Below are the density of states near the Fermi level and net spin moment per atom of 10 sheets that contain selenium. All values were calculated with LDA using SIESTA.

```
crystal            form  DOS within 0.2 eV of the Fermi level (states/eV per atom)  net moment per atom (μB)
NiSe       single layer                                                      1.393                       0.3
MnCoTeSe   single layer                                                      0.925                       0.2
VSeS       single layer                                                      0.770                       0.0
FeBi2Se4       2 layers                                                      0.740                       0.6
MnPSe3     single layer                                                      0.713                       0.4
V2TeSeS2   single layer                                                      0.693                       0.2
YMoSe3         2 layers                                                      0.610                       0.2
CrCoTeSe   single layer                                                      0.601                       0.4
NbCrSe4    single layer                                                      0.467                       0.4
VSn2Se3S3  single layer                                                      0.327                       0.0
```

At the top end of the density of states near the Fermi level column is NiSe (1.393 states/eV per atom), and at the bottom end is VSn2Se3S3 (0.327 states/eV per atom). Across these crystals, the density of states near the Fermi level does not follow the net spin moment per atom in any obvious direction.